Results for crystals that contain rubidium: bulk modulus and formation energy

The table below lists the bulk modulus and formation energy of 12 crystals that contain rubidium, all calculated with PET-MAD-S 1.6 in UPET 0.3.1.

```
crystal	structure	bulk modulus (GPa)	formation energy (eV/atom)
CsRb2KZr2F12	P3m1	27.76	-3.702
Rb4NbGaF12	P-3m1	20.36	-3.216
CsRb3Ba4I12	Pm	12.41	-2.118
Rb12IBr10Cl	C2/m	16.22	-2.061
Rb2CdI3Cl	Immm	15.92	-1.544
RbKCu6S4	Cm	46.61	-0.599
RbSrInP2	P-4m2	20.33	-0.582
RbK2Au3Sb2	R3m	22.83	-0.534
Rb2K2ZnP2	R3m	17.91	-0.517
RbLiAu2	P4/mmm	28.84	-0.305
RbC8	P6/mmm	84.87	-0.141
Cs2RbBiH6	Fm-3m	15.76	0.015
```

In this table, the bulk modulus shows no clear dependence on the formation energy. RbC8 has the highest bulk modulus in the table, at 84.87 GPa, and CsRb3Ba4I12 has the lowest bulk modulus, at 12.41 GPa.